### How crystals that contain oxygen compare in band gap and formation energy

Each of the 13 crystals that contain oxygen in this table has its band gap and formation energy from an r2SCAN calculation run in GPAW.

```
crystal                   band gap (eV)  formation energy (eV/atom)
HfTiW2O8 (Pmmm)                     0.0                      -2.623
BaSr2Pb3O9 (P4/mmm)                 0.0                      -1.855
CrWPO (P4/nmm)                      0.0                      -0.960
AlB5O (C2/m)                        0.9                      -0.552
Cu3Si4O12 (Im-3)                    0.0                      -1.861
BaSr3Zr2O8 (Amm2)                   3.8                      -3.375
LaAgPbTeO6 (F-43m)                  0.9                      -1.563
YTiO3 (cubic perovskite)            0.0                      -3.237
Os2Sb2O7 (Fd-3m)                    0.2                      -1.071
Si2GeSn3O12 (P2)                    3.2                      -1.974
HfWSi2O8 (Imm2)                     0.6                      -2.655
Cu2O (Cmcm)                         0.7                      -0.364
BaAu2O2 (I4_1/amd)                  2.0                      -1.216
```

Across the table, formation energies run from -3.375 eV/atom for BaSr3Zr2O8 to -0.364 eV/atom for Cu2O. Set against each other, the band gaps and formation energies of these crystals scatter without a clear pattern. Calculations of this kind do not show whether all of these crystals can be made. Some of them exist only on paper.